Each row of the table is one of 8 films with (110) faces. The columns hold electron affinity and ionisation energy, and these were computed in SIESTA with PBE. Before these calculations, each structure had been relaxed with r2SCAN.

| crystal | crystal structure | film | electron affinity (eV) | ionisation energy (eV) |
|---|---|---|---|---|
| YN(110) | rock salt | 6.9 Å | 1.47 | 2.5 |
| MgO(110) | zinc blende | 6.5 Å | 2.34 | 5.3 |
| BaSrSi4(110) | C222_1 | 13.3 Å | 2.97 | 3.0 |
| ZrCoSb(110) | half-Heusler | 8.6 Å | 3.62 | 3.7 |
| AlAs(110) | zinc blende | 10.0 Å | 4.36 | 5.2 |
| GaSb(110) | zinc blende | 6.6 Å | 4.37 | 4.5 |
| Cs2PtBr6(110) | Fm-3m | 7.8 Å | 4.67 | 6.2 |
| GeO2(110) | rutile | 15.6 Å | 6.16 | 7.6 |

For most crystals here, the electron affinity and the ionisation energy change in the same direction. A larger electron affinity usually comes with a higher ionisation energy. The tendency does not hold everywhere. Take ZrCoSb(110) and MgO(110). The electron affinity of ZrCoSb(110) is 3.62 eV and that of MgO(110) is 2.34 eV, so ZrCoSb(110) has the larger electron affinity. Even so, the ionisation energy of ZrCoSb(110) is lower than that of MgO(110), 3.7 eV compared with 5.3 eV. GeO2(110) has the largest electron affinity in the table, 6.16 eV. At the other end, YN(110) has the smallest electron affinity, 1.47 eV.